# Ionisation energy and electron affinity of films that contain silicon

Here we give the ionisation energy and electron affinity for 15 films that contain silicon. These are calculated values, obtained with LDA in CP2K. The structures were not relaxed with the method used for these calculations. They come from an earlier relaxation with PBEsol.

```
crystal          crystal structure              film  ionisation energy (eV)  electron affinity (eV)
SiC(10-10)                  P6_3mc   5.3 Å, H-capped                    5.07                    1.87
ZrSiC2(11-20)                  R3m             6.6 Å                    3.89                    3.20
LaCoSi(100)                 P4/nmm             4.0 Å                    3.24                    3.21
Si2Ge3Sn(010)                 Imm2  18.2 Å, H-capped                    3.99                    3.48
TiSiN2O(010)                    Cc             5.8 Å                    5.56                    3.62
Mg6SiSn2(001)                 Immm            14.0 Å                    3.99                    3.93
SiGe6C(11-20)                 P3m1             9.5 Å                    4.40                    4.38
SiGe2C(11-20)                 P3m1             8.8 Å                    4.50                    4.44
Si2Ge5C(11-20)                P3m1             7.5 Å                    4.88                    4.46
Si5Ge3C2(100)                 Imm2             3.5 Å                    5.16                    4.47
MnSiSb2(11-20)                P3m1             4.0 Å                    4.82                    4.78
Si3N4(0001)                 P6_3/m             4.4 Å                    6.25                    4.88
Al2Ga2SiO8(001)               C2/m            22.3 Å                    7.01                    5.28
Si2GeN4(010)                P2_1/m             4.4 Å                    6.27                    5.59
SiGeO4(100)                 Pmn2_1             8.3 Å                    7.15                    6.15
```

SiGeO4(100) has the highest ionisation energy in the set, at 7.15 eV, while the lowest ionisation energy belongs to LaCoSi(100), at 3.24 eV. Crystals with a larger electron affinity tend to have a higher ionisation energy as well, though not without exceptions. The trend has exceptions. Mg6SiSn2(001) has a larger electron affinity than SiC(10-10) (3.93 eV against 1.87 eV), yet its ionisation energy, 3.99 eV, is lower than that of SiC(10-10), 5.07 eV. The same kind of exception appears for MnSiSb2(11-20) and TiSiN2O(010). With 4.78 eV, MnSiSb2(11-20) has a larger electron affinity than TiSiN2O(010), which has 3.62 eV. Even so, the ionisation energy of MnSiSb2(11-20) (4.82 eV) is lower than that of TiSiN2O(010) (5.56 eV). For the other crystals the mean ionisation energy is 4.71 eV, whereas the 3 crystals that contain oxygen average 6.57 eV.